**Computed mean nearest-neighbour distance, density and formation energy for a set of crystals of space group Cmce**

The following table holds results for 10 crystals of space group Cmce, namely their mean nearest-neighbour distance, density and formation energy. These were computed with PBEsol in Quantum ESPRESSO 7.5. No calculation is involved in the mean atomic mass, which is obtained from the formula.

<table>
<tr><th>crystal</th><th>mean atomic mass (u)</th><th>mean nearest-neighbour distance (Å)</th><th>density (g/cm³)</th><th>formation energy (eV/atom)</th></tr>
<tr><td>Cu3AgO2</td><td>55.1</td><td>1.874</td><td>6.634</td><td>-0.33</td></tr>
<tr><td>Ca2RhO4</td><td>35.3</td><td>2.057</td><td>4.801</td><td>-2.11</td></tr>
<tr><td>CoGe2</td><td>68.1</td><td>2.441</td><td>8.070</td><td>-0.22</td></tr>
<tr><td>InCu3O2</td><td>56.2</td><td>1.926</td><td>6.098</td><td>-0.43</td></tr>
<tr><td>Ca2IrO4</td><td>48.1</td><td>2.064</td><td>6.424</td><td>-2.09</td></tr>
<tr><td>BaSiN2</td><td>48.4</td><td>1.998</td><td>5.338</td><td>-1.31</td></tr>
<tr><td>LaSO</td><td>62.3</td><td>2.284</td><td>5.474</td><td>-2.72</td></tr>
<tr><td>Ca2TaO4</td><td>46.4</td><td>2.076</td><td>5.890</td><td>-2.89</td></tr>
<tr><td>InAg3O2</td><td>78.4</td><td>2.095</td><td>7.063</td><td>-0.17</td></tr>
<tr><td>Li3InO2</td><td>27.9</td><td>1.977</td><td>3.613</td><td>-1.25</td></tr>
</table>

As a general tendency, the mean atomic mass and the density rise together: crystals whose mean atomic mass is higher usually have a higher density. This does not hold for LaSO and Ca2IrO4. Although LaSO has the higher mean atomic mass of the two (62.3 u against 48.1 u), its density is lower, at 5.474 g/cm³ against 6.424 g/cm³. Density depends on the mean atomic mass and the volume per atom, and for LaSO the second of these decides the outcome. Each atom occupies 18.9 Å³, compared with 12.4 Å³ in Ca2IrO4, which makes LaSO the less dense crystal despite its heavier atoms.